The following table covers 8 crystals that contain chlorine. Their mean nearest-neighbour distance, maximum zone-centre phonon frequency without LO shift, band gap and effective hole mass are not measured values but results of PBE calculations that I carried out with SIESTA 5.4.2.

| crystal | mean nearest-neighbour distance (Å) | max. phonon at Γ, no LO shift (cm⁻¹) | band gap (eV) | hole mass (mₑ) |
|---|---|---|---|---|
| Cs5ICl4 (P4/mmm) | 3.5395 | 148.7 | 4.271 | 1.1 |
| KTlCl2 (P-3m1) | 3.1797 | 160.0 | 3.750 | 1.2 |
| Tl3Br2Cl (P-6m2) | 3.3427 | 133.9 | 2.243 | 0.4 |
| LiScAg2Cl6 (Fm-3m) | 2.6601 | 325.3 | 1.767 | 1.4 |
| AgCl (rock salt) | 2.8105 | 102.7 | 1.147 | 0.7 |
| ZrVCl6 (Fm-3m) | 2.4486 | 362.2 | 0.664 | 3.0 |
| K2CdHgCl6 (P4/mmm) | 2.8330 | 269.2 | 0.428 | 0.5 |
| Cu4Br3Cl (Pm-3m) | 2.6864 | 140.8 | 0.299 | 0.7 |

Crystals with a larger effective hole mass mostly have a higher maximum zone-centre phonon frequency without LO shift as well. Cs5ICl4 does not fit this tendency: its effective hole mass is larger than that of K2CdHgCl6 (1.1 mₑ against 0.5 mₑ), yet its maximum zone-centre phonon frequency without LO shift is lower (148.7 cm⁻¹ against 269.2 cm⁻¹). The effective hole mass ranges from 0.4 mₑ for Tl3Br2Cl to 3.0 mₑ for ZrVCl6.